Calculated volume per atom and lattice parameter c of crystals of space group P4_2/mnm that contain oxygen

This table contains 11 crystals of space group P4_2/mnm that contain oxygen together with their volume per atom and lattice parameter c. None of the values were taken from elsewhere, since I calculated all of them with PBE in SIESTA.

| crystal | volume per atom (Å³) | c (Å) |
|---|---|---|
| ZrO2 | 13.101 | 3.272 |
| SnO2 | 12.877 | 3.285 |
| HfO2 | 12.773 | 3.238 |
| SeO2 | 12.717 | 3.256 |
| ZnO | 12.681 | 3.260 |
| NbO2 | 12.018 | 2.929 |
| WO2 | 11.265 | 2.706 |
| MoO2 | 11.168 | 2.738 |
| TiO2 | 10.672 | 2.972 |
| GeO2 | 10.009 | 2.950 |
| SiO2 | 8.103 | 2.713 |

Of all the crystals in the table, SnO2 has the largest lattice parameter c (3.285 Å) and WO2 the smallest (2.706 Å). In general I found that a larger volume per atom goes together with a larger lattice parameter c, but not in every case.

For WO2 and GeO2, the relation is reversed. The volume per atom of WO2 is larger (11.265 Å³ against 10.009 Å³), but its lattice parameter c is smaller (2.706 Å against 2.950 Å). The lattice parameter c increases steadily through the series SiO2 2.713 Å, GeO2 2.950 Å, SnO2 3.285 Å, in which one element is swapped for the next heavier one in the same group.